# Table of maximum gap near the Fermi level and substitution energy for iodine-doped crystals

Below you find the maximum gap near the Fermi level and substitution energy of 12 iodine-doped crystals. None of these values were measured. They were calculated with PBE in GPAW.

| crystal | crystal structure | defect | max. gap near the Fermi level (eV) | substitution energy (eV) |
|---|---|---|---|---|
| Cd2TeSe | R3m | I-doped, −1.2% biaxial strain in the (0001) plane, cell of 28 atoms | 0.22 | 0.4 |
| MgTe2 | Pa-3 | I-doped, cell of 24 atoms | 0.46 | 0.1 |
| Bi4Te3S3 | – | I-doped, sheet, cell of 20 atoms | 0.54 | 0.0 |
| Bi3SbTe6 | – | I-doped, sheet, cell of 20 atoms | 0.60 | 0.2 |
| ZnCdSe2 | P3m1 | I-doped, cell of 36 atoms | 0.62 | 1.2 |
| Zn5Te3Se2 | I-4m2 | I-doped, cell of 30 atoms | 0.77 | 1.1 |
| AgCl | rock salt | I-doped, cell of 32 atoms | 0.80 | 0.4 |
| ZnSe | I-4m2 | I-doped, −1% biaxial strain in the (001) plane, cell of 32 atoms | 1.10 | 1.8 |
| MgZnSeS | Pmm2 | I-doped, cell of 32 atoms | 1.83 | 1.8 |
| MgTe | wurtzite | I-doped, −0.5% biaxial strain in the (0001) plane, cell of 36 atoms | 2.28 | 1.5 |
| Li2Se | antifluorite | I-doped, cell of 48 atoms | 2.72 | 2.3 |
| BaSrCl2F2 | Imma | I-doped, cell of 24 atoms | 5.06 | 1.5 |

Let us start with the maximum gap near the Fermi level. I-doped BaSrCl2F2 has the largest maximum gap near the Fermi level in the table, at 5.06 eV. I-doped Cd2TeSe has the smallest, at 0.22 eV. A pattern appears when we sort by substitution energy. As the substitution energy becomes higher, the maximum gap near the Fermi level mostly becomes larger. Some crystals may break the pattern. Be careful with this trend. For I-doped Cd2TeSe, the substitution energy is 0.4 eV and the maximum gap near the Fermi level is 0.22 eV. For I-doped Bi4Te3S3, the substitution energy is 0.0 eV and the maximum gap near the Fermi level is 0.54 eV. Here the higher substitution energy comes with a maximum gap near the Fermi level that is smaller. Let us compare averages. The 6 crystals that contain tellurium have a mean maximum gap near the Fermi level of 0.81 eV. The rest have a mean maximum gap near the Fermi level of 2.02 eV. Two points about the defects. They carry no charge. Their energies are for atoms exchanged with the pure elements.